For 8 crystals that contain silicon we have calculated the formation energy and mean nearest-neighbour distance with PBE, using GPAW, and the results are collected in the following table. One column stands apart: the mean atomic mass is fixed by the formula and is not a result of the calculations.

```
crystal            formation energy (eV/atom)  mean nearest-neighbour distance (Å)  mean atomic mass (u)
Pd2SiGe (P2_1/c)                       −0.490                               2.4808                 78.39
Si5Pb (P2/m)                            0.195                               2.4213                 57.94
CaGa2Si2 (I4/mmm)                      −0.134                               2.6980                 47.14
HfTi3Si8 (Amm2)                        −0.550                               2.5182                 45.56
ZnSiS3 (R3c)                           −0.398                               2.2972                 37.93
Si5Ge2C (Pm)                            0.286                               2.1991                 37.21
SiO2 (Pna2_1)                          −2.695                               1.6358                 20.03
NaLi2Si (I4/mmm)                       −0.075                               2.8285                 16.24
```

Of all the crystals in the table, NaLi2Si has the largest mean nearest-neighbour distance, 2.8285 Å, and SiO2 the smallest, 1.6358 Å. Between the mean nearest-neighbour distance and the mean atomic mass no clear relation can be seen in this table. In mean nearest-neighbour distance, Pd2SiGe and HfTi3Si8 are almost alike, at 2.4808 Å and 2.5182 Å. In mean atomic mass they are not: Pd2SiGe has 78.39 u, HfTi3Si8 has 45.56 u.